## Computed lattice parameter c and formation energy for crystals of space group P2_1/m that contain tellurium

Listed below are the lattice parameter c and formation energy of 6 crystals of space group P2_1/m that contain tellurium. All values are calculated, with rev-vdW-DF2 as the method and CP2K 2026.2 as the program.

| crystal | c (Å) | formation energy (eV/atom) |
|---|---|---|
| ZrTiTeSe3 | 12.63 | −1.133 |
| HfTiTeSe3 | 12.61 | −1.128 |
| TiMoTeSe3 | 12.63 | −0.791 |
| TiSnTeSe3 | 12.64 | −0.605 |
| NbBiTe4 | 14.46 | −0.199 |
| ReMoTe4 | 14.29 | 0.000 |

At the upper end of the range, NbBiTe4 reaches a lattice parameter c of 14.46 Å. At the lower end stands HfTiTeSe3, with 12.61 Å. Crystals with a larger lattice parameter c tend to have a higher formation energy as well, although the relation is not strict.

This does not hold for ZrTiTeSe3 and HfTiTeSe3. The lattice parameter c is 12.63 Å for ZrTiTeSe3 and 12.61 Å for HfTiTeSe3, while the formation energy is −1.133 eV/atom and −1.128 eV/atom, so the formation energy of ZrTiTeSe3 is lower. ZrTiTeSe3 and TiSnTeSe3 show that a similar lattice parameter c need not imply a similar formation energy: their lattice parameters c are 12.63 Å and 12.64 Å, their formation energies −1.133 eV/atom and −0.605 eV/atom. It remains outside the scope of such calculations to show whether all these crystals can be made, and some are known only on paper.